For 10 crystals of space group P-1 that contain oxygen, the transverse speed of sound, volume per atom, Young's modulus and lattice parameter b were calculated with PET-MAD-S 1.6, using UPET, and are collected in the table below.

```
crystal     transverse speed of sound (km/s)  volume per atom (Å³)  Young's modulus (GPa)  b (Å)
LuNb4AgO12                             2.125                17.312                   54.7   7.27
LuAgAs4O12                             2.313                13.902                   68.0   6.51
VCdBiO6                                2.459                13.255                  102.8   6.94
LuTa4AgO12                             2.531                13.517                  135.9   6.98
LuAgSb4O12                             2.781                13.748                  128.6   6.81
VCdAsO6                                2.971                11.972                  106.0   7.09
V2GaInO8                               3.471                10.474                  170.9   5.60
HfSiGePbO8                             3.724                10.834                  280.4   5.52
HfWSiGeO8                              4.333                10.122                  381.7   5.41
ZrHfSiGeO8                             4.500                10.582                  335.2   5.48
```

With 17.312 Å³, the volume per atom of LuNb4AgO12 is the largest in the table. The volume per atom of HfWSiGeO8, 10.122 Å³, is the smallest. Crystals with a larger volume per atom tend to have a lower transverse speed of sound, though not without exception.

Not every pair follows the tendency. LuAgSb4O12 has the larger volume per atom (13.748 Å³, compared with 13.255 Å³ for VCdBiO6), yet its transverse speed of sound is higher (2.781 km/s, compared with 2.459 km/s). A mean volume per atom of 14.620 Å³ is found for the 4 crystals that contain lutetium, against 11.207 Å³ for the remaining ones. Although V2GaInO8 and ZrHfSiGeO8 are nearly equal in volume per atom, 10.474 Å³ against 10.582 Å³, they differ clearly in transverse speed of sound, 3.471 km/s against 4.500 km/s.